**Computed substitution energy and maximum gap near the Fermi level for bismuth-doped crystals**

For 18 bismuth-doped crystals, we calculated the substitution energy and maximum gap near the Fermi level with PBE+D3(BJ), using VASP, and the results are collected in the table below.

```
crystal     crystal structure                                                                defect  substitution energy (eV)  max. gap near the Fermi level (eV)
ZnSnSe2                   R3m                                            Bi-doped, cell of 28 atoms                      0.99                                0.32
Sb2Te2S                   R3m                                            Bi-doped, cell of 35 atoms                      1.05                                0.48
Ga2TeSe                   R3m    Bi-doped, −1% biaxial strain in the (0001) plane, cell of 28 atoms                      1.38                                0.32
SnS2                CdI2 type  Bi-doped, −2.4% biaxial strain in the (0001) plane, cell of 27 atoms                      1.54                                0.74
WMoSeS3                  P3m1                                            Bi-doped, cell of 36 atoms                      2.03                                0.41
WMo3Se7S                 P3m1                                            Bi-doped, cell of 36 atoms                      2.09                                0.27
WTeSe                   P-6m2                                            Bi-doped, cell of 24 atoms                      2.21                                0.59
BaSnF4                 P4/nmm                                            Bi-doped, cell of 24 atoms                      2.27                                2.48
WSeS                     P3m1                                            Bi-doped, cell of 36 atoms                      2.42                                0.54
WMoSe3S                  P3m1                                            Bi-doped, cell of 24 atoms                      2.53                                0.77
Ga2SeS                  P-6m2                                            Bi-doped, cell of 32 atoms                      2.60                                0.92
Hf3TiSe3S5               P3m1                                            Bi-doped, cell of 48 atoms                      3.46                                0.30
WMoSe4                  P-6m2  Bi-doped, +2.4% biaxial strain in the (0001) plane, cell of 24 atoms                      4.80                                0.39
ZrHfSnS6                 P3m1                                            Bi-doped, cell of 36 atoms                      4.96                                0.82
WMoSe2S2                P-6m2                                            Bi-doped, cell of 24 atoms                      5.29                                0.39
MoSeS                   P-6m2                                            Bi-doped, cell of 24 atoms                      5.31                                0.34
Mo2Se3S                  P3m1                                            Bi-doped, cell of 24 atoms                      5.48                                0.21
W2SeS3                   P3m1                                            Bi-doped, cell of 24 atoms                      5.75                                0.32
```

The values of the substitution energy span from 0.99 eV, found for Bi-doped ZnSnSe2, to 5.75 eV, found for Bi-doped W2SeS3. The data give no clear sign that the substitution energy depends on the maximum gap near the Fermi level in this set.

Each defect is taken as neutral, and its energy refers to exchange of atoms with the pure elements.